Each row is one of 9 crystals that contain erbium. The mean nearest-neighbour distance and net spin moment per atom come from calculations with PBE. The program was VASP.

```
crystal       structure  mean nearest-neighbour distance (Å)  net moment per atom (μB)
ErLu            WC type                                3.498                       1.0
LiErHg2         Heusler                                3.110                       0.6
ErZn          CsCl type                                3.103                       1.2
ErAl2       cubic Laves                                2.939                       0.8
ErAuSn     half-Heusler                                2.935                       0.9
ErS           NiAs type                                2.818                       1.2
ErAs        zinc blende                                2.807                       1.5
ErS            P6_3/mmc                                2.730                       1.1
ErFeNiSi2         I-4m2                                2.434                       0.5
```

The net spin moment per atom says little about the mean nearest-neighbour distance here. The two do not follow each other in any clear way. The net spin moment per atom ranges from 0.5 μB for ErFeNiSi2 to 1.5 μB for ErAs.